The maximum atomic spin moments in the following table are calculated values. They were obtained with RPBE in GPAW for 6 crystals that contain chromium. For the structure relaxation, rev-vdW-DF2 was used, which is not the method behind the values shown here. Keep in mind that the mean atomic mass is given by the formula. It is not an output of the calculations.

| crystal | max. spin moment of an atom (μB) | mean atomic mass (u) |
|---|---|---|
| CrTe2 (P-3m1) | 2.6 | 102.40 |
| CrPI (P-6m2) | 3.4 | 69.96 |
| CrPtS4 (P2/m) | 2.4 | 62.55 |
| Cr2PCl (R3m) | 3.8 | 42.60 |
| CrCl3 (R-3) | 2.7 | 39.59 |
| CrPS4 (C2/m) | 2.7 | 35.20 |

In this table, the mean atomic mass and the maximum atomic spin moment show no clear relation.